# Computed minimum direct gap, electron affinity, surface energy and ionisation energy for a set of films with (100) faces

This table collects the minimum direct gap, electron affinity, surface energy and ionisation energy of 20 films with (100) faces. The values come from PBE calculations carried out in GPAW.

| crystal | crystal structure | film | minimum direct gap (eV) | electron affinity (eV) | surface energy (J/m²) | ionisation energy (eV) |
|---|---|---|---|---|---|---|
| SnO2(100) | rutile | 4.8 Å | 1.912 | 6.224 | 1.074 | 8.030 |
| SiO2(100) | C222_1 | 13.1 Å | 1.597 | 4.935 | 1.722 | 6.532 |
| ZnAg2SiSe4(100) | I-4 | 15.0 Å | 1.225 | 4.673 | 0.351 | 5.733 |
| Al5AsP4(100) | I-4 | 13.2 Å | 0.973 | 4.580 | 1.458 | 5.059 |
| TiSnO4(100) | I-4m2 | 7.8 Å | 3.014 | 4.461 | 0.630 | 7.102 |
| HfTiO4(100) | Pmma | 3.9 Å | 2.970 | 4.355 | 0.662 | 7.108 |
| Si5Ge2C(100) | I-4 | 5.3 Å | 0.780 | 4.243 | 1.024 | 4.866 |
| Al4GaAs5(100) | Imm2 | 8.1 Å | 1.205 | 4.085 | 0.682 | 5.286 |
| Ga3BiAs2(100) | I-4m2 | 8.5 Å | 0.275 | 4.028 | 0.419 | 4.303 |
| CaPbB4C4(100) | I422 | 5.4 Å | 0.749 | 3.864 | 1.908 | 4.611 |
| Mg3Br4F2(100) | I4/mmm | 11.8 Å | 3.426 | 3.819 | 0.118 | 7.245 |
| Tl2Ag2AsCl(100) | Pmn2_1 | 6.9 Å | 0.893 | 3.634 | 0.170 | 4.486 |
| Mg5CdO6(100) | C2/m | 9.2 Å | 1.021 | 3.400 | 2.137 | 4.421 |
| MgZnTe2(100) | Pmn2_1 | 8.9 Å | 2.312 | 3.300 | 0.221 | 5.612 |
| CaCdF4(100) | Pmmn | 5.8 Å | 3.652 | 3.105 | 0.567 | 6.757 |
| MgF2(100) | rutile | 9.4 Å | 6.538 | 3.083 | 0.645 | 9.496 |
| Y2ScInN4(100) | I-4m2 | 7.2 Å | 1.074 | 2.615 | 0.926 | 3.686 |
| SrBr2(100) | Pnma | 17.3 Å | 4.432 | 2.343 | 0.102 | 6.775 |
| Ba3SrBi2(100) | Immm | 5.3 Å | 0.217 | 1.938 | 0.291 | 2.128 |
| RbAlF4(100) | P4/mbm | 7.8 Å | 5.858 | 1.548 | 0.359 | 7.405 |

No crystal in the table exceeds the minimum direct gap of MgF2(100), which is 6.538 eV. None falls below that of Ba3SrBi2(100), which is 0.217 eV. Where the ionisation energy is higher, the minimum direct gap is mostly larger too. SnO2(100) and CaCdF4(100) depart from this. SnO2(100) has the higher ionisation energy (8.030 eV against 6.757 eV), yet its minimum direct gap is smaller (1.912 eV against 3.652 eV). Si5Ge2C(100) and Y2ScInN4(100) form a further exception. Although Si5Ge2C(100) has a higher ionisation energy (4.866 eV, compared with 3.686 eV for Y2ScInN4(100)), its minimum direct gap is smaller: 0.780 eV, compared with 1.074 eV.